Here we compare change in volume per atom, substitution energy and distance to the site's neighbours for 10 strontium-doped crystals. The values come from calculations with PET-OMat-S, run in UPET.

```
crystal	crystal structure	defect	change in volume (%)	substitution energy (eV)	mean distance to neighbours (Å)
YClO	P4/nmm	Sr-doped, cell of 24 atoms	4.79	2.48	2.500
Na2Cd3S4	P-43m	Sr-doped, cell of 36 atoms	1.85	-1.48	2.845
K2Na3Br5	I4/mmm	Sr-doped, cell of 50 atoms	0.24	-0.53	3.040
PaNa3F8	I4/mmm	Sr-doped, cell of 24 atoms	5.03	-2.10	2.481
Ba2MgAs2	Cmc2_1	Sr-doped, cell of 30 atoms	-1.00	-0.12	3.305
LaAuPb	P6_3mc	Sr-doped, cell of 24 atoms	0.34	0.44	3.576
YZnCuP2	P3m1	Sr-doped, cell of 30 atoms	1.62	1.24	3.140
ThPt2	cubic Laves	Sr-doped, cell of 24 atoms	0.06	0.16	3.298
AcBa3	P6_3/mmc	Sr-doped, cell of 24 atoms	-0.65	0.00	4.293
LaHg2	P6/mmm	Sr-doped, −3% biaxial strain in the (0001) plane, cell of 36 atoms	0.88	0.04	3.572
```

Sr-doped PaNa3F8 has the largest change in volume per atom in the table, at 5.03 %. Sr-doped Ba2MgAs2 has the smallest change in volume per atom, at −1.00 %. Change in volume per atom and distance to the site's neighbours tend to move in opposite directions. Where the change in volume per atom is larger, the distance to the site's neighbours is mostly smaller. Not every crystal fits. Sr-doped LaAuPb has a larger change in volume per atom than Sr-doped Ba2MgAs2 (0.34 % against −1.00 %), but a larger distance to the site's neighbours (3.576 Å against 3.305 Å).

Two points about the defects. They are neutral, and their energies assume atoms are exchanged with the pure elements.